### Results for crystals of space group I4_1md that contain oxygen: Debye temperature, lattice parameter c, density and formation energy

Calculations with PBEsol in VASP yield the Debye temperature, lattice parameter c, density and formation energy of 10 crystals of space group I4_1md that contain oxygen, which the table collects.

```
crystal,elastic Debye temperature (K),c (Å),density (g/cm³),formation energy (eV/atom)
HfTiO4,569.71,6.144,7.08,-3.3682
SiGeO4,894.22,5.576,5.28,-2.2823
WGeO4,503.76,6.201,8.22,-1.7705
RuSiO4,805.16,5.814,5.89,-1.9114
HfGeO4,538.24,6.141,7.96,-2.6259
SiCO4,747.90,7.535,3.03,-1.8658
HfSnO4,492.52,6.432,8.11,-2.6738
IrSnO4,453.63,6.420,9.07,-1.2633
SnSiO4,623.78,5.916,5.81,-2.1704
GeSnO4,572.46,6.106,6.52,-1.7372
```

The Debye temperature and the density mostly move in opposite directions: crystals with a higher Debye temperature usually show a lower density. Compare SiGeO4 and SiCO4: the first has the higher Debye temperature, 894.22 K against 747.90 K, but its density is higher, 5.28 g/cm³ against 3.03 g/cm³. A mean Debye temperature of 767.76 K is found for the 4 crystals that contain silicon, compared with 521.72 K for the rest.